Results for crystals that contain chlorine: electronic permittivity and minimum direct gap

For 10 crystals that contain chlorine, electronic permittivity and minimum direct gap were calculated with PBE in VASP and are given in the table.

```
crystal       structure  electronic relative permittivity  minimum direct gap (eV)
BiSeCl             Pnma                              6.11                     1.64
Tl2BrCl          P4/mmm                              5.40                     2.06
K2TiCl6           Fm-3m                              3.20                     2.13
Tl3Br2Cl          P-6m2                              4.41                     2.13
TlCl          CsCl type                              5.06                     2.20
ZnCl2            rutile                              3.74                     2.98
Sr2Bi2BrClO4       Amm2                              4.20                     3.39
K2HfCl6           Fm-3m                              2.78                     4.10
CsRbHfCl6         F-43m                              2.72                     4.22
BaClF            P4/nmm                              2.92                     5.44
```

At the top of the range in minimum direct gap stood BaClF with 5.44 eV, and at the bottom BiSeCl with 1.64 eV. Where the electronic permittivity was higher, the minimum direct gap was mostly smaller. The comparison of Sr2Bi2BrClO4 with K2TiCl6 ran the other way. With 4.20 against 3.20, Sr2Bi2BrClO4 had the higher electronic permittivity, yet its minimum direct gap of 3.39 eV was larger than the 2.13 eV of K2TiCl6.